# Calculated ionisation energy and minimum direct gap of films with (101) faces

For 10 films with (101) faces, we calculated the ionisation energy and minimum direct gap with r2SCAN, using the unnamed code, and collect the results in the following table.

| crystal | crystal structure | film | ionisation energy (eV) | minimum direct gap (eV) |
|---|---|---|---|---|
| Mg4SiGe(101) | P4/mmm | 10.9 Å | 3.367 | 0.80 |
| LiCuS(101) | P4_2/mmc | 9.5 Å | 3.506 | 1.17 |
| Bi2TeO2(101) | I4/mmm | 7.6 Å | 4.325 | 1.59 |
| BiVO4(101) | I4_1/a | 14.0 Å | 6.290 | 2.71 |
| HfSnO4(101) | I4_1/amd | 9.7 Å | 6.639 | 2.62 |
| TiO2(101) | P4_2/mnm | 9.9 Å | 7.020 | 2.53 |
| LaNbO4(101) | I4_1/a | 4.9 Å | 7.042 | 4.90 |
| HfO2(101) | P4_2/nmc | 14.6 Å | 7.046 | 4.92 |
| SiO2(101) | P4_12_12 | 12.3 Å | 8.663 | 6.48 |
| GeO2(101) | P4_12_12 | 12.3 Å | 8.795 | 3.93 |

The minimum direct gap ranges from 0.80 eV for Mg4SiGe(101) to 6.48 eV for SiO2(101). Looking down the table, one sees that the ionisation energy mostly follows the minimum direct gap: crystals with a larger minimum direct gap usually have a higher ionisation energy.

BiVO4(101) is an exception to this trend: its minimum direct gap is larger than that of TiO2(101) (2.71 eV against 2.53 eV), yet its ionisation energy is lower (6.290 eV against 7.020 eV). The tendency is broken again by HfO2(101) and GeO2(101). For HfO2(101) we find a larger minimum direct gap than for GeO2(101), namely 4.92 eV against 3.93 eV, and yet an ionisation energy of 7.046 eV, which is lower than the 8.795 eV found for GeO2(101).